# Crystals that contain carbon: effective electron masses

For 10 crystals that contain carbon, the effective electron masses are given in the following table. The values were obtained from calculations with r2SCAN+D3(BJ) in the unnamed plane-wave code. Unlike the other values, the mean atomic mass is not a calculated result. It is taken from the formula.

```
crystal            mean atomic mass (u)  electron mass (mₑ)
H2C5S2N2 (P2_1/c)                 14.02                 3.1
H2C4NO (P2_1/c)                   10.01                 2.9
H8SeC13 (P2/c)                    11.05                 2.3
H9C14I (Pnma)                     12.67                 2.1
H15C14SO (P-1)                     7.46                 1.8
HgH4C3Br2N (P-1)                  37.68                 1.4
H2SeC10O2F4 (P-1)                 16.27                 1.1
Au2C2SN2O (Pm)                    61.75                 0.9
SiCO4 (P-6m2)                     17.35                 0.7
CuCNO (P6_3mc)                    26.39                 0.6
```

As a rule, crystals with a larger effective electron mass are seen to have a lower mean atomic mass, although there are exceptions. An exception to this tendency is formed by H2C5S2N2 and H15C14SO. The effective electron mass of H2C5S2N2 is larger (3.1 mₑ against 1.8 mₑ), yet its mean atomic mass (14.02 u) is higher than that of H15C14SO (7.46 u).